The table lists 10 crystals of three elements together with their band gaps, calculated with HSEsol in VASP. The structures used here are those obtained earlier by relaxation with rVV10. The mean atomic mass given in the table is not a result of the calculations but follows directly from the chemical formula.

```
crystal,structure,mean atomic mass (u),band gap (eV)
MoSeS,P3m1,69,0.00
PtMo3Te8,Pmm2,125,0.00
PtSn3S8,P-3m1,67,1.32
W3MoSe8,P-6m2,107,1.36
HfSeS,P3m1,97,1.38
WMoS4,P-6m2,68,1.39
PtSe2O5,C2/c,54,2.22
H3CI,P2_1/c,28,4.33
H3CBr,P2_1/c,19,5.54
H3CCl,P2_1/c,10,6.76
```

The band gap decreases throughout the series H3CCl 6.76 eV, H3CBr 5.54 eV, H3CI 4.33 eV, whose members differ only by one element descending its group. Crystals with a higher mean atomic mass tend to have a smaller band gap. The tendency does not hold for W3MoSe8 and MoSeS. With a mean atomic mass of 107 u, W3MoSe8 exceeds MoSeS (69 u), but the band gap of W3MoSe8, 1.36 eV, is larger than that of MoSeS, 0.00 eV.